Unnamed-code calculations with HSE06 supplied the formation energy, volume per atom and density of the 11 crystals of two elements tabulated below. Mean atomic masses in the table come directly from the formulas, not from the calculations.

\begin{tabular}{lrrrrr}
\hline
crystal & structure & formation energy (eV/atom) & volume per atom (Å³) & density (g/cm³) & mean atomic mass (u) \\
\hline
Ti6Ta & I4/mmm & 0.1701 & 17.5 & 6.36 & 66.9 \\
IrMo & Pmma & -0.3524 & 14.5 & 16.51 & 144.1 \\
Cu3Ge & Cu3Au type & -0.0020 & 12.7 & 8.58 & 65.8 \\
In3Au2 & P-3m1 & -0.1912 & 23.3 & 10.52 & 147.7 \\
Nb3In & P4/mmm & -0.1032 & 18.7 & 8.74 & 98.4 \\
Au5Pt3 & R-3m & 0.0185 & 16.6 & 19.68 & 196.3 \\
HgS & rock salt & -0.0170 & 20.9 & 9.25 & 116.3 \\
TiAl3 & P6\_3/mmc & -0.3507 & 15.7 & 3.42 & 32.2 \\
Be2Si & antifluorite & 0.2504 & 12.2 & 2.09 & 15.4 \\
AlFe & CsCl type & 0.2832 & 11.4 & 6.02 & 41.4 \\
Ti3C2 & P-3m1 & -0.8918 & 11.9 & 4.68 & 33.5 \\
\hline
\end{tabular}

Of the crystals listed, AlFe has the highest formation energy, 0.2832 eV/atom, and Ti3C2 the lowest, -0.8918 eV/atom. No clear relation between volume per atom and formation energy appears in this table. A mean formation energy of -0.3575 eV/atom holds for the 3 crystals that contain titanium. For the remaining crystals it is -0.0142 eV/atom.